Table of band gap and electron affinity for films that contain carbon

Below are the band gap and electron affinity for 8 films that contain carbon. I obtained every value from r2SCAN calculations run in the unnamed plane-wave code.

```
crystal         crystal structure              film  band gap (eV)  electron affinity (eV)
Hf2CN4(10-11)               P-3m1             5.7 Å           3.19                   2.620
SnGeSiC(11-20)                R3m             3.8 Å           1.06                   4.036
CO2(100)                 P4_12_12             6.0 Å           5.45                   3.534
ScGa3C3(11-20)              P-6m2             8.6 Å           0.56                   3.453
GeC(10-10)               wurtzite  11.3 Å, H-capped           2.95                   1.529
In2CS(11-20)                  R3m             9.6 Å           0.48                   4.333
Si2GeC(11-20)                P3m1             6.8 Å           0.27                   4.349
Si5C(100)                   I-4m2   7.1 Å, H-capped           0.37                   3.838
```

Si2GeC(11-20) comes out with the largest electron affinity in the table, 4.349 eV, while the smallest electron affinity, 1.529 eV, belongs to GeC(10-10). Broadly, a crystal with a larger electron affinity has a smaller band gap in these results. The trend fails for CO2(100) and GeC(10-10). CO2(100) leads in electron affinity, 3.534 eV to 1.529 eV, and yet its band gap of 5.45 eV is larger than the 2.95 eV of GeC(10-10). Averaged over the 3 crystals that contain silicon, the electron affinity is 4.074 eV. For the rest it is 3.094 eV.